For 14 point defects in crystals that contain oxygen, the maximum gap near the Fermi level and distance to the site's neighbours were calculated with PBEsol using Quantum ESPRESSO 7.5, and the results are collected in the table.

```json
[
  {"crystal": "SrCu2O2", "crystal structure": "I4_1/amd", "defect": "25% Cd", "max. gap near the Fermi level (eV)": 0.38, "mean distance to neighbours (Å)": 2.2719},
  {"crystal": "CuAuO", "crystal structure": "Cmme", "defect": "Pb-doped, cell of 24 atoms", "max. gap near the Fermi level (eV)": 0.46, "mean distance to neighbours (Å)": 2.3700},
  {"crystal": "MgZn2O3", "crystal structure": "P3m1", "defect": "In-doped, cell of 36 atoms", "max. gap near the Fermi level (eV)": 0.72, "mean distance to neighbours (Å)": 2.0994},
  {"crystal": "TiSi3O8", "crystal structure": "Immm", "defect": "N-doped, cell of 36 atoms", "max. gap near the Fermi level (eV)": 0.73, "mean distance to neighbours (Å)": 1.8576},
  {"crystal": "Ga2CdO4", "crystal structure": "spinel", "defect": "12.5% N", "max. gap near the Fermi level (eV)": 0.75, "mean distance to neighbours (Å)": 2.0296},
  {"crystal": "Mg3ZnO4", "crystal structure": "Cm", "defect": "16.7% Al, −1.5% biaxial strain in the (11-20) plane", "max. gap near the Fermi level (eV)": 1.52, "mean distance to neighbours (Å)": 1.8275},
  {"crystal": "Ba2TiSnO6", "crystal structure": "P4mm", "defect": "16.7% F", "max. gap near the Fermi level (eV)": 1.63, "mean distance to neighbours (Å)": 2.2384},
  {"crystal": "RbIO3", "crystal structure": "R3m", "defect": "25% Ba", "max. gap near the Fermi level (eV)": 1.85, "mean distance to neighbours (Å)": 3.0637},
  {"crystal": "Si3GeO8", "crystal structure": "Cmmm", "defect": "16.7% Sb", "max. gap near the Fermi level (eV)": 2.03, "mean distance to neighbours (Å)": 2.0403},
  {"crystal": "KTaO3", "crystal structure": "cubic perovskite", "defect": "25% Ba", "max. gap near the Fermi level (eV)": 2.27, "mean distance to neighbours (Å)": 2.8189},
  {"crystal": "Sr3ZrTi2O9", "crystal structure": "P-3m1", "defect": "Nb-doped, cell of 45 atoms", "max. gap near the Fermi level (eV)": 2.34, "mean distance to neighbours (Å)": 1.9717},
  {"crystal": "Sr2ZrTiO6", "crystal structure": "I4/m", "defect": "8.33% F", "max. gap near the Fermi level (eV)": 2.95, "mean distance to neighbours (Å)": 2.1751},
  {"crystal": "Ba4Nb2O9", "crystal structure": "P6_3/m", "defect": "K-doped, cell of 30 atoms", "max. gap near the Fermi level (eV)": 3.89, "mean distance to neighbours (Å)": 2.6000},
  {"crystal": "MgO", "crystal structure": "rock salt", "defect": "6.25% F", "max. gap near the Fermi level (eV)": 4.08, "mean distance to neighbours (Å)": 2.2217}
]
```

In this set, the maximum gap near the Fermi level was largest for MgO with 6.25% F, with 4.08 eV, and smallest for SrCu2O2 with 25% Cd, with 0.38 eV. Comparing the maximum gap near the Fermi level with the distance to the site's neighbours gave no clear pattern for the crystals in the table.